### Calculated electron affinity, ionisation energy and band gap for films that contain oxygen

For 9 films that contain oxygen, electron affinity, ionisation energy and band gap were calculated with r2SCAN, using VASP. The results are collected below. The crystal structures had been relaxed with LDA before these calculations.

| crystal | crystal structure | film | electron affinity (eV) | ionisation energy (eV) | band gap (eV) |
|---|---|---|---|---|---|
| Ti3O5(001) | Cmcm | 4.9 Å | 3.60 | 4.817 | 1.2 |
| CdO(110) | zinc blende | 3.5 Å | 4.60 | 5.833 | 1.2 |
| SrO(110) | rock salt | 9.0 Å | 1.04 | 3.105 | 2.1 |
| CaO(110) | rock salt | 13.3 Å | 1.05 | 3.737 | 2.7 |
| AlGaO3(11-20) | R3c | 9.7 Å | 4.36 | 7.350 | 3.0 |
| HfO2(001) | rutile | 4.8 Å | 1.80 | 4.876 | 3.1 |
| BaSrSnO4(001) | – | 13 Å, Sr at the surface | 1.26 | 4.776 | 3.5 |
| Gd2O3(0001) | P-3m1 | 11.5 Å | 1.83 | 6.052 | 4.2 |
| SiO2(001) | – | 9 Å, O at the surface | 3.88 | 8.204 | 4.3 |

SiO2(001) and SrO(110) mark the two ends of the range in ionisation energy, with 8.204 eV and 3.105 eV. Crystals with higher ionisation energies mostly have larger electron affinities as well. SiO2(001) and CdO(110) go against this. SiO2(001) has the higher ionisation energy (8.204 eV against 5.833 eV), yet its electron affinity, 3.88 eV, is smaller than that of CdO(110), 4.60 eV. The ionisation energy hardly separates Ti3O5(001) (4.817 eV) from HfO2(001) (4.876 eV), while the electron affinity does, with 3.60 eV against 1.80 eV.